The minimum direct gap, electron affinity and ionisation energy shown for these 6 films that contain oxygen come from BLYP calculations run in SIESTA. All structures come from an earlier relaxation with PBE.

| crystal | crystal structure | film | minimum direct gap (eV) | electron affinity (eV) | ionisation energy (eV) |
|---|---|---|---|---|---|
| Lu2Si2O7(110) | C2/m | 16.0 Å | 4.135 | 2.1 | 6.236 |
| Al2O3(001) | C2/m | 11.0 Å | 2.783 | 3.6 | 6.373 |
| YTaO4(010) | C2/c | 16.6 Å | 3.585 | 3.2 | 6.748 |
| Li2NbBiO6(11-20) | R-3 | 10.5 Å | 0.871 | 6.1 | 6.906 |
| TiSiO4(100) | Cmmm | 12.6 Å | 1.356 | 6.0 | 7.311 |
| TiGeO4(010) | Cmmm | 6.5 Å | 1.758 | 5.7 | 7.497 |

At 6.1 eV, the electron affinity of Li2NbBiO6(11-20) is the largest in the table. That of Lu2Si2O7(110), at 2.1 eV, is the smallest. The electron affinity and the minimum direct gap put the crystals in exactly opposite orders.